The data set covers 13 sheets that contain antimony. For each of them it gives the band gap and mean nearest-neighbour distance, calculated with PBEsol using the unnamed plane-wave code.

| crystal | band gap (eV) | mean nearest-neighbour distance (Å) |
|---|---|---|
| PbSb2Te4 | 0.7 | 3.062 |
| SnSb2Te4 | 0.6 | 3.039 |
| Bi2Sb2Te5Se | 0.6 | 3.010 |
| GeSb2Te4 | 0.3 | 2.947 |
| Bi2Sb2Te3Se3 | 0.8 | 2.897 |
| Bi2Sb4Te5Se4 | 0.5 | 2.888 |
| Sb2Te2S | 0.8 | 2.876 |
| ScBiSb2Se6 | 0.8 | 2.730 |
| VBiSb2Br2 | 0.0 | 2.648 |
| Sc5SbSe9 | 1.1 | 2.635 |
| ScBiSb2S6 | 0.9 | 2.593 |
| Mn2SbPSe6 | 0.0 | 2.409 |
| Cu2SbPSe6 | 0.0 | 2.394 |

As far as this table goes, band gap does not follow mean nearest-neighbour distance in any clear way. For VBiSb2Br2 the mean nearest-neighbour distance is 2.648 Å, for Sc5SbSe9 it is 2.635 Å, almost the same. The band gap differs clearly, with 0.0 eV for VBiSb2Br2 and 1.1 eV for Sc5SbSe9.